**Calculated mean nearest-neighbour distance, elastic constant C33 and bulk modulus for crystals of three elements**

The table below contains 7 crystals of three elements. For each of them it gives the mean nearest-neighbour distance, elastic constant C33 and bulk modulus, which were calculated with MACE-MPA-0+D3(BJ) using MACE.

| crystal | mean nearest-neighbour distance (Å) | C33 (GPa) | bulk modulus (GPa) |
|---|---|---|---|
| GaCuS2 (R-3m) | 2.192 | 294.9 | 81.25 |
| Zr3Si3N8 (R3) | 1.807 | 269.6 | 145.73 |
| Mg3SeO6 (R-3) | 1.885 | 232.7 | 140.64 |
| Y4As2O3 (P-6m2) | 2.448 | 195.4 | 102.60 |
| Al6SbAs5 (P3m1) | 2.462 | 145.7 | 84.18 |
| MoTeSe (R3m) | 2.605 | 63.7 | 53.09 |
| ZnSnSe2 (R3m) | 2.550 | 42.9 | 29.30 |

As a general tendency, the bulk modulus is lower where the mean nearest-neighbour distance is larger. Compare Y4As2O3 with GaCuS2. Although Y4As2O3 has the larger mean nearest-neighbour distance (2.448 Å, against 2.192 Å for GaCuS2), its bulk modulus of 102.60 GPa is higher than the 81.25 GPa of GaCuS2. The highest bulk modulus in the table belongs to Zr3Si3N8, at 145.73 GPa. The lowest belongs to ZnSnSe2, at 29.30 GPa.